This page collects the minimum direct gap, formation energy and mean nearest-neighbour distance of 9 crystals that contain phosphorus, as calculated with r2SCAN+D3(BJ) in VASP.

```
crystal           minimum direct gap (eV)  formation energy (eV/atom)  mean nearest-neighbour distance (Å)
SiP (R3m)                           2.208                     -0.1699                               2.2537
B2PN (Pmc2_1)                       1.209                     -0.4693                               1.6926
AlSnPS (P3m1)                       1.329                     -0.4774                               2.4219
AlB4P2N3 (Cm)                       1.958                     -0.5819                               1.5684
Mg2PBr (R3m)                        0.837                     -0.9404                               2.4758
Ca2AuP (Heusler)                    0.745                     -1.0567                               3.0644
Mg2PCl (R3m)                        0.632                     -1.0123                               2.4446
PCl5 (P4/nmm)                       1.573                     -0.7300                               2.0563
Mg2PI (R3m)                         1.618                     -0.8118                               2.5299
```

The minimum direct gap ranges from 0.632 eV for Mg2PCl up to 2.208 eV for SiP. On the whole, crystals with a larger minimum direct gap also have a higher formation energy, though the trend is not strict. This does not hold for Mg2PI and B2PN. The minimum direct gap of Mg2PI is larger (1.618 eV against 1.209 eV), but its formation energy of -0.8118 eV/atom is lower than the -0.4693 eV/atom of B2PN. Of the crystals in the table, 3 contain magnesium. Their mean minimum direct gap is 1.029 eV, while that of the others is 1.504 eV.